**Volume per atom and minimum direct gap for crystals that contain oxygen**

The table gives volume per atom and minimum direct gap for 14 crystals that contain oxygen, calculated with PBEsol+U in VASP 6.6.1. Mean atomic mass is not a calculated result. It follows from the formula.

| crystal | volume per atom (Å³) | minimum direct gap (eV) | mean atomic mass (u) |
|---|---|---|---|
| MgO (wurtzite) | 11.8 | 3.4 | 20 |
| LiCuO2 (C2/m) | 9.0 | 1.1 | 26 |
| CaTiO3 (cubic perovskite) | 11.6 | 2.7 | 27 |
| SiGeO4 (Cmmm) | 8.7 | 2.8 | 27 |
| Na2MoO4 (spinel) | 13.4 | 4.8 | 29 |
| MgZnCo4O8 (F-43m) | 9.2 | 2.3 | 32 |
| KLaTi2O6 (Amm2) | 12.0 | 2.4 | 37 |
| AlInCu2O4 (C2/m) | 11.7 | 1.7 | 42 |
| NaTi2BiO6 (R3) | 11.8 | 2.8 | 42 |
| TaVO5 (Pmc2_1) | 15.7 | 2.0 | 45 |
| WMoO6 (Fm-3m) | 13.7 | 0.3 | 47 |
| BaSnO3 (cubic perovskite) | 14.1 | 1.2 | 61 |
| HfTiPb2O6 (Pmm2) | 13.3 | 2.7 | 74 |
| HfPbO3 (cubic perovskite) | 13.8 | 2.4 | 87 |

TaVO5 has the largest volume per atom in the table, at 15.7 Å³, and SiGeO4 the smallest, at 8.7 Å³. On the whole, the volume per atom is larger where the mean atomic mass is higher. One exception: MgZnCo4O8 has a higher mean atomic mass than MgO, 32 u against 20 u, but a smaller volume per atom, 9.2 Å³ against 11.8 Å³. These calculations say nothing about whether each crystal can be made. Some have only ever existed on paper.